### Results for crystals of the CsCl type: net spin moments per atom

Calculations with r2SCAN in VASP 6.6.1 give the net spin moments per atom of 18 crystals of the CsCl type. The table collects the results. The geometries were not relaxed with the same method. They had been relaxed with PBE in advance. One column differs in kind. The mean atomic mass follows from the formula and is not a calculated result.

<table>
<tr><th>crystal</th><th>mean atomic mass (u)</th><th>net moment per atom (μB)</th></tr>
<tr><td>MnHg</td><td>127.76</td><td>0.000</td></tr>
<tr><td>CoPd</td><td>82.68</td><td>1.196</td></tr>
<tr><td>TmCd</td><td>140.67</td><td>0.774</td></tr>
<tr><td>FeNi</td><td>57.27</td><td>1.915</td></tr>
<tr><td>TmHg</td><td>184.76</td><td>0.784</td></tr>
<tr><td>TmAu</td><td>182.95</td><td>0.760</td></tr>
<tr><td>FeCo</td><td>57.39</td><td>2.415</td></tr>
<tr><td>TiCo</td><td>53.40</td><td>0.444</td></tr>
<tr><td>GdCu</td><td>110.40</td><td>3.629</td></tr>
<tr><td>CoRh</td><td>80.92</td><td>1.650</td></tr>
<tr><td>CuRh</td><td>83.23</td><td>0.585</td></tr>
<tr><td>RhRu</td><td>101.99</td><td>1.120</td></tr>
<tr><td>EuMg</td><td>88.13</td><td>3.622</td></tr>
<tr><td>TmMg</td><td>96.62</td><td>0.751</td></tr>
<tr><td>CoPt</td><td>127.01</td><td>1.211</td></tr>
<tr><td>FeRu</td><td>78.46</td><td>1.963</td></tr>
<tr><td>LiMn</td><td>30.94</td><td>0.000</td></tr>
<tr><td>MnAu</td><td>125.95</td><td>0.000</td></tr>
</table>

We may divide the table into two groups. The 3 crystals that contain manganese have a mean net spin moment per atom of 0.000 μB. The others have one of 1.521 μB. No clear connection between the mean atomic mass and the net spin moment per atom can be seen here.